This table gives calculated values of the formation energy, volume per atom and maximum atomic spin moment for 19 crystals of space group R3. The calculations were carried out with PBE+U in VASP.

```json
[
  {"crystal": "InNi2SbO6", "formation energy (eV/atom)": -1.69, "volume per atom (Å³)": 11.46, "max. spin moment of an atom (μB)": 1.8},
  {"crystal": "Ti2MnNiO6", "formation energy (eV/atom)": -2.78, "volume per atom (Å³)": 10.79, "max. spin moment of an atom (μB)": 4.6},
  {"crystal": "Ni3Hg3B4O12", "formation energy (eV/atom)": -1.73, "volume per atom (Å³)": 12.52, "max. spin moment of an atom (μB)": 1.8},
  {"crystal": "KNiP3O9", "formation energy (eV/atom)": -2.53, "volume per atom (Å³)": 15.29, "max. spin moment of an atom (μB)": 1.8},
  {"crystal": "YMn2SbO6", "formation energy (eV/atom)": -2.52, "volume per atom (Å³)": 12.82, "max. spin moment of an atom (μB)": 4.6},
  {"crystal": "Cd3Co3B4O12", "formation energy (eV/atom)": -2.04, "volume per atom (Å³)": 12.26, "max. spin moment of an atom (μB)": 2.7},
  {"crystal": "SrNi3Pb4O12", "formation energy (eV/atom)": -1.42, "volume per atom (Å³)": 13.29, "max. spin moment of an atom (μB)": 1.8},
  {"crystal": "CaVSb2O6", "formation energy (eV/atom)": -2.24, "volume per atom (Å³)": 15.30, "max. spin moment of an atom (μB)": 1.0},
  {"crystal": "Na3Li4VO6", "formation energy (eV/atom)": -2.02, "volume per atom (Å³)": 11.35, "max. spin moment of an atom (μB)": 0.0},
  {"crystal": "LiV2ZnO6", "formation energy (eV/atom)": -2.27, "volume per atom (Å³)": 10.29, "max. spin moment of an atom (μB)": 1.0},
  {"crystal": "YV2SbO6", "formation energy (eV/atom)": -2.56, "volume per atom (Å³)": 12.59, "max. spin moment of an atom (μB)": 2.6},
  {"crystal": "CrAl2CoO6", "formation energy (eV/atom)": -2.61, "volume per atom (Å³)": 9.13, "max. spin moment of an atom (μB)": 2.9},
  {"crystal": "Ga3CoO6", "formation energy (eV/atom)": -1.97, "volume per atom (Å³)": 9.76, "max. spin moment of an atom (μB)": 0.0},
  {"crystal": "Ni4B6O15", "formation energy (eV/atom)": -2.05, "volume per atom (Å³)": 11.12, "max. spin moment of an atom (μB)": 1.6},
  {"crystal": "Mn3Co3B4O12", "formation energy (eV/atom)": -2.21, "volume per atom (Å³)": 11.54, "max. spin moment of an atom (μB)": 4.6},
  {"crystal": "Li7VO6", "formation energy (eV/atom)": -2.24, "volume per atom (Å³)": 8.85, "max. spin moment of an atom (μB)": 0.0},
  {"crystal": "Mn3SO6", "formation energy (eV/atom)": -1.69, "volume per atom (Å³)": 10.46, "max. spin moment of an atom (μB)": 4.6},
  {"crystal": "ScCo2SbO6", "formation energy (eV/atom)": -2.20, "volume per atom (Å³)": 11.41, "max. spin moment of an atom (μB)": 2.7},
  {"crystal": "V2MnFeO6", "formation energy (eV/atom)": -2.16, "volume per atom (Å³)": 10.77, "max. spin moment of an atom (μB)": 4.5}
]
```

Of all the entries, Ti2MnNiO6 shows the lowest formation energy and SrNi3Pb4O12 the highest, with values of -2.78 eV/atom and -1.42 eV/atom respectively. Knowing the formation energy of a crystal in this table does not allow a reliable guess at its maximum atomic spin moment. Although Mn3Co3B4O12 and ScCo2SbO6 are almost equal in formation energy, at -2.21 eV/atom and -2.20 eV/atom, their maximum atomic spin moment differs markedly: 4.6 μB against 2.7 μB.